For 9 crystals that contain niobium, the volume per atom and elastic constant C12 were calculated with PBE using CP2K 2026.2, and the results are collected in the table below.

\begin{tabular}{lrrr}
\hline
crystal & structure & volume per atom (Å³) & C12 (GPa) \\
\hline
NbN & WC type & 10.945 & 205.3 \\
NbNiMo2 & Heusler & 15.205 & 200.4 \\
Nb3V3As2 & R32 & 15.323 & 126.6 \\
Ti2NbPt & Heusler & 16.138 & 116.2 \\
Nb3Si & Pm-3n & 16.694 & 114.4 \\
NbGe2 & I4/mmm & 16.788 & 110.1 \\
CaNbO3 & cubic perovskite & 13.047 & 89.4 \\
TaNbS8 & P422 & 19.017 & 33.5 \\
NbSeF2 & P4/mmm & 21.228 & 15.8 \\
\hline
\end{tabular}

At 205.3 GPa, the elastic constant C12 of NbN exceeds that of every other entry, and at 15.8 GPa, the elastic constant C12 of NbSeF2 is below all the rest. The volume per atom and the elastic constant C12 broadly move in opposite directions: entries whose volume per atom is larger mostly have an elastic constant C12 that is lower. An exception is Ti2NbPt compared with CaNbO3: although the volume per atom of Ti2NbPt is larger (16.138 Å³ against 13.047 Å³), its elastic constant C12 is higher (116.2 GPa against 89.4 GPa). PBE usually gives volumes slightly larger than measured, and so densities slightly too low.